**Calculated longitudinal speed of sound, entropy at 298 K and elastic constant C12 of crystals that contain iodine**

Here are 15 crystals that contain iodine, each with its longitudinal speed of sound, entropy at 298 K and elastic constant C12 as calculated with PET-OMAD-S in UPET.

| crystal | structure | longitudinal speed of sound (km/s) | entropy at 298 K (J/(K·mol of atoms)) | C12 (GPa) |
|---|---|---|---|---|
| LiI | wurtzite | 2.3 | 42.6 | 13 |
| KI | rock salt | 2.5 | 54.9 | 4 |
| NaI | rock salt | 2.7 | 49.6 | 6 |
| Ca2PI | R-3m | 4.2 | 37.1 | 19 |
| K2IBr | P4/mmm | 2.7 | 52.7 | 13 |
| CsI | CsCl type | 2.2 | 61.6 | 6 |
| Mg2PI | R-3m | 4.6 | 34.8 | 28 |
| LiI | rock salt | 3.1 | 41.9 | 12 |
| Ag2HgI4 | P-42m | 1.8 | 57.0 | 10 |
| RbI | CsCl type | 2.3 | 59.6 | 6 |
| CuI | wurtzite | 3.4 | 44.8 | 39 |
| TlI | rock salt | 1.9 | 64.6 | 3 |
| Li2HgI4 | P-42m | 1.9 | 49.5 | 8 |
| Ba2CuIO2 | R-3m | 3.4 | 37.9 | 35 |
| Sr2IN | R-3m | 4.0 | 37.8 | 25 |

The longitudinal speed of sound mostly goes down as the entropy at 298 K goes up. KI and Li2HgI4 are an exception. KI has a higher entropy at 298 K than Li2HgI4 (54.9 J/(K·mol of atoms) and 49.5 J/(K·mol of atoms)), but a higher longitudinal speed of sound (2.5 km/s and 1.9 km/s). Likewise, NaI has a higher entropy at 298 K than LiI (wurtzite), at 49.6 J/(K·mol of atoms) against 42.6 J/(K·mol of atoms), and still a higher longitudinal speed of sound, at 2.7 km/s against 2.3 km/s. Going down the group, the entropy at 298 K rises at each step: LiI (rock salt) 41.9 J/(K·mol of atoms), NaI 49.6 J/(K·mol of atoms), KI 54.9 J/(K·mol of atoms). By entropy at 298 K, TlI comes out on top with 64.6 J/(K·mol of atoms) and Mg2PI at the bottom with 34.8 J/(K·mol of atoms).